This table covers 9 crystals that contain molybdenum. For each, it gives the Poisson's ratio and Young's modulus, calculated with PET-OMat-S in UPET.

| crystal | structure | Poisson's ratio | Young's modulus (GPa) |
|---|---|---|---|
| TaMoN2 | P-3m1 | 0.2497 | 512.7 |
| TaW2Mo | C2/m | 0.3279 | 266.4 |
| CrW2MoN4 | Cm | 0.2444 | 523.2 |
| Co4Mo4SiGe3 | P-43m | 0.3426 | 164.8 |
| TaNb3Mo2 | P-3m1 | 0.4262 | 88.0 |
| LaMo2B2 | I4/mmm | 0.2451 | 149.2 |
| Al5RhMo2 | P4/mmm | 0.3119 | 173.5 |
| TiNbMo2 | Cmmm | 0.3973 | 115.5 |
| Zr2HfMoSi4 | Pm | 0.2517 | 228.8 |

In most cases, a higher Young's modulus goes with a lower Poisson's ratio. An exception is TaW2Mo. Its Young's modulus of 266.4 GPa is higher than the 149.2 GPa of LaMo2B2. Its Poisson's ratio of 0.3279 is higher than the 0.2451 of LaMo2B2. TaNb3Mo2 has the highest Poisson's ratio, 0.4262. CrW2MoN4 has the lowest Poisson's ratio, 0.2444.